**Calculated minimum direct gaps of crystals that contain caesium**

This exercise uses calculated data for 12 crystals that contain caesium. The table gives minimum direct gaps, obtained with HSE06 in VASP 6.6.1. The crystal structures were relaxed beforehand with PBEsol. Note on the mass column: it comes from the formula alone, not from the calculations.

<table>
<tr><th>crystal</th><th>structure</th><th>mean atomic mass (u)</th><th>minimum direct gap (eV)</th></tr>
<tr><td>CsBr</td><td>rock salt</td><td>106.41</td><td>5.62</td></tr>
<tr><td>Cs2LiBiBr6</td><td>P4/mmm</td><td>96.12</td><td>1.38</td></tr>
<tr><td>Cs2SnBr6</td><td>Fm-3m</td><td>95.99</td><td>2.37</td></tr>
<tr><td>Cs3CuO</td><td>P6_3/mmc</td><td>95.66</td><td>2.46</td></tr>
<tr><td>CsLiSe</td><td>P4/nmm</td><td>72.94</td><td>3.37</td></tr>
<tr><td>Cs2InAgCl6</td><td>Fm-3m</td><td>70.12</td><td>2.26</td></tr>
<tr><td>CsCu2Cl3</td><td>Cmcm</td><td>61.06</td><td>3.79</td></tr>
<tr><td>CsLaSn2O6</td><td>I-42m</td><td>60.52</td><td>2.51</td></tr>
<tr><td>CsScCl4</td><td>P4_2/nmc</td><td>53.28</td><td>6.22</td></tr>
<tr><td>Cs2ScAgF6</td><td>Fm-3m</td><td>53.26</td><td>5.93</td></tr>
<tr><td>CsMgCl3</td><td>R-3m</td><td>52.71</td><td>6.69</td></tr>
<tr><td>CsMgCl3</td><td>P6_3/mmc</td><td>52.71</td><td>6.81</td></tr>
</table>

Compare any two crystals in the table. In most cases, the one with the higher mean atomic mass has the smaller minimum direct gap. CsBr and Cs2InAgCl6 run against this tendency. Although CsBr has the higher mean atomic mass (106.41 u, compared with 70.12 u for Cs2InAgCl6), its minimum direct gap of 5.62 eV is larger than the 2.26 eV of Cs2InAgCl6. The mean minimum direct gap depends on the group. It is 5.15 eV for the 5 crystals that contain chlorine. It is 3.38 eV for those that do not.